Band gaps for a set of crystals that contain oxygen

We calculate the band gaps of 12 crystals that contain oxygen. We use LDA and run the calculations in Quantum ESPRESSO 7.5. The table below shows the results. The crystal structures come from an earlier relaxation with PBEsol. We list the mean atomic mass for comparison. It comes from the formula, not from the calculations.

| crystal | mean atomic mass (u) | band gap (eV) |
|---|---|---|
| LaScO3 (P3m1) | 46.37 | 3.5 |
| TiO2 (rutile) | 26.62 | 1.8 |
| ZrO2 (Pbca) | 41.07 | 3.5 |
| TaAsO4 (Cmmm) | 53.31 | 0.8 |
| ZnCdSn2O6 (R3) | 51.12 | 1.2 |
| TaSbO5 (Pmma) | 54.67 | 0.3 |
| ZrSiO4 (I4_1/a) | 30.55 | 4.2 |
| SrCaH4C2Cl2O6 (Cm) | 20.17 | 3.5 |
| WO3 (P4/nmm) | 57.96 | 0.5 |
| Cd2Os2O7 (Fd-3m) | 65.21 | 0.0 |
| K2SrSb2O7 (I4/mmm) | 43.44 | 0.5 |
| WO3 (P-42_1m) | 57.96 | 1.2 |

At the top of the band gap scale stands ZrSiO4, with 4.2 eV. At the bottom stands Cd2Os2O7, with 0.0 eV. Crystals with a larger band gap mostly have a lower mean atomic mass. An exception is WO3 (P-42_1m) against K2SrSb2O7. Its band gap is larger (1.2 eV against 0.5 eV), yet its mean atomic mass is higher (57.96 u against 43.44 u).